A table of crystals that contain tungsten and their density and volume per atom

We calculated the density and volume per atom of 18 crystals that contain tungsten. The method was PET-OMAD-S+D3(BJ), and the program was UPET 0.3.1. The results fill the table below. The mean atomic mass is simply worked out from the chemical formula, not from the calculations.

| crystal | density (g/cm³) | volume per atom (Å³) | mean atomic mass (u) |
|---|---|---|---|
| InCuW2O8 (P2) | 8.222 | 11.34 | 56.17 |
| WMoSe4 (Pmmn) | 8.792 | 18.75 | 99.28 |
| WS2 (R3m) | 8.342 | 16.45 | 82.65 |
| W4TeSe7 (P3m1) | 10.141 | 19.32 | 117.98 |
| WMoSeS3 (P3m1) | 7.413 | 16.98 | 75.82 |
| W3MoS8 (P-6m2) | 7.600 | 16.46 | 75.33 |
| WMoTeSe3 (Pmn2_1) | 8.988 | 19.84 | 107.38 |
| W4Se7S (P3m1) | 9.861 | 18.53 | 110.02 |
| W4Se7S (Pm) | 9.845 | 18.56 | 110.02 |
| W3MoS8 (Imm2) | 7.594 | 16.47 | 75.33 |
| WMo3O8 (P-6m2) | 7.413 | 11.19 | 49.97 |
| W4Se5S3 (P3m1) | 9.476 | 17.91 | 102.20 |
| WMoSe2S2 (Cm) | 7.875 | 17.64 | 83.64 |
| WMo3S8 (Pmm2) | 6.166 | 16.34 | 60.68 |
| WPBr (R3m) | 9.032 | 18.06 | 98.24 |
| CrWO6 (Pm) | 4.755 | 14.49 | 41.48 |
| WSeS (P3m1) | 9.247 | 17.65 | 98.29 |
| WSiO5 (I4mm) | 4.730 | 14.64 | 41.70 |

WMoTeSe3 has the largest volume per atom in the table, at 19.84 Å³. WMo3O8 has the smallest, at 11.19 Å³. There is a clear trend. A higher mean atomic mass tends to come with a larger volume per atom. A few crystals may break it. The tendency does not hold for InCuW2O8 and WSiO5. With 56.17 u against 41.70 u, InCuW2O8 has the higher mean atomic mass, but with 11.34 Å³ against 14.64 Å³, its volume per atom is smaller. On average, the volume per atom is 12.91 Å³ for the 4 crystals that contain oxygen, and 17.78 Å³ for the others.